**On the minimum direct gaps of crystals that contain silicon**

For 10 crystals that contain silicon I calculated the minimum direct gaps with rVV10, using Quantum ESPRESSO 7.5, and the following table sets out the results. The geometries used here come from an earlier relaxation with PBE, which is a different method. The mean atomic mass in the table is not a result of the calculations. It follows directly from the formula.

```
crystal    structure  minimum direct gap (eV)  mean atomic mass (u)
Si3GeO8           C2                    4.412                    24
Si2GeN4           Cc                    3.138                    26
SiGeO4          P2_1                    3.624                    27
ZrSi4GeN8         Pm                    2.611                    28
ZnSiN2          P3m1                    0.640                    30
GeSiC2           R3m                    2.161                    31
Ge2SiN4       P2_1/m                    2.610                    33
Si3Ge            R3m                    1.055                    39
SiGe          P6_3mc                    0.281                    50
Si3Sn            R3m                    0.288                    51
```

At one end of the range in minimum direct gap stands Si3GeO8 with 4.412 eV, at the other SiGe with 0.281 eV. If I compare two crystals from the table, the one with the higher mean atomic mass more often than not has the smaller minimum direct gap. Compare Ge2SiN4 and ZnSiN2. The mean atomic mass is 33 u for Ge2SiN4 and 30 u for ZnSiN2, the minimum direct gap 2.610 eV and 0.640 eV. Here the crystal with the higher mean atomic mass has the larger minimum direct gap, contrary to the trend.